### Surface energy and mean nearest-neighbour distance of films that contain niobium

Calculated with SevenNet-0 in SevenNet, the surface energy and mean nearest-neighbour distance of 16 films that contain niobium are listed here.

```
crystal	crystal structure	film	surface energy (J/m²)	mean nearest-neighbour distance (Å)
TiNbRu2(110)	Heusler	6.6 Å	1.524	2.6034
TaNbC2(10-10)	P-3m1	13.5 Å	2.083	2.2303
NbMo2(010)	Fmmm	9.0 Å	2.296	2.7250
LaNbSi2O8(100)	I-4m2	3.5 Å	0.593	1.7315
NbW(010)	Cmmm	11.3 Å	2.694	2.7288
Nb2O5(010)	Pmmn	12.9 Å	0.611	1.8843
Nb5CN4(110)	I4/m	4.9 Å	1.352	2.0866
YNbO4(001)	P2/c	10.5 Å	0.842	1.9724
Nb2Al(11-20)	P6_3/mmc	9.3 Å	2.024	2.7080
Nb2W3(110)	C2/m	8.5 Å	3.332	2.6038
TiNb(100)	Cmmm	6.5 Å	2.211	2.7538
Nb2CO(11-20)	P-6m2	9.0 Å	1.602	2.1526
NbCo3(0001)	P6_3/mmc	4.1 Å	1.805	2.4967
ZrNbCN(11-20)	R3m	8.0 Å	2.101	2.1409
TaNb(010)	Cmmm	13.9 Å	2.348	2.8065
NbMo(010)	Cmmm	9.2 Å	2.378	2.7382
```

As a rule, though not in every case, the crystals with a higher surface energy also have a larger mean nearest-neighbour distance. Nb2W3(110) and TiNb(100) go against this tendency. The surface energy of Nb2W3(110) is 3.332 J/m² and that of TiNb(100) is 2.211 J/m², but the mean nearest-neighbour distance of Nb2W3(110), 2.6038 Å, is smaller than that of TiNb(100), 2.7538 Å. For the 4 crystals that contain oxygen, the surface energy averages 0.912 J/m². The remaining crystals average 2.179 J/m². The highest surface energy is that of Nb2W3(110), at 3.332 J/m², and the lowest is that of LaNbSi2O8(100), at 0.593 J/m².